Selected crystals of space group Imma: calculated formation energy, density and mean nearest-neighbour distance

The 9 crystals of space group Imma below are listed with their formation energy, density and mean nearest-neighbour distance, computed by MACE-MPA-0 in MACE 0.3.16.

\begin{tabular}{lrrr}
\hline
crystal & formation energy (eV/atom) & density (g/cm³) & mean nearest-neighbour distance (Å) \\
\hline
CoNi & 0.01 & 8.9 & 2.491 \\
In2PTe & -0.08 & 5.5 & 2.772 \\
LuGaPb & -0.17 & 9.9 & 2.918 \\
W2Si3Ge & -0.25 & 10.4 & 2.613 \\
YCu2 & -0.27 & 6.6 & 2.646 \\
YCoNi & -0.28 & 7.4 & 2.659 \\
Mg3SiS & -0.42 & 2.0 & 2.559 \\
BaSnS3 & -1.00 & 4.5 & 2.689 \\
YScO3 & -3.62 & 4.7 & 2.129 \\
\hline
\end{tabular}

Crystals with a higher density tend to have a higher formation energy. The trend does not hold for W2Si3Ge relative to CoNi: density 10.4 g/cm³ against 8.9 g/cm³, formation energy −0.25 eV/atom against 0.01 eV/atom. The crystal with the higher density thus has the lower formation energy. The tendency also fails for YCoNi relative to In2PTe. With a higher density (7.4 g/cm³ against 5.5 g/cm³), YCoNi has a formation energy of −0.28 eV/atom, which is lower than the −0.08 eV/atom of In2PTe. The density is highest for W2Si3Ge and lowest for Mg3SiS, at 10.4 g/cm³ and 2.0 g/cm³ respectively.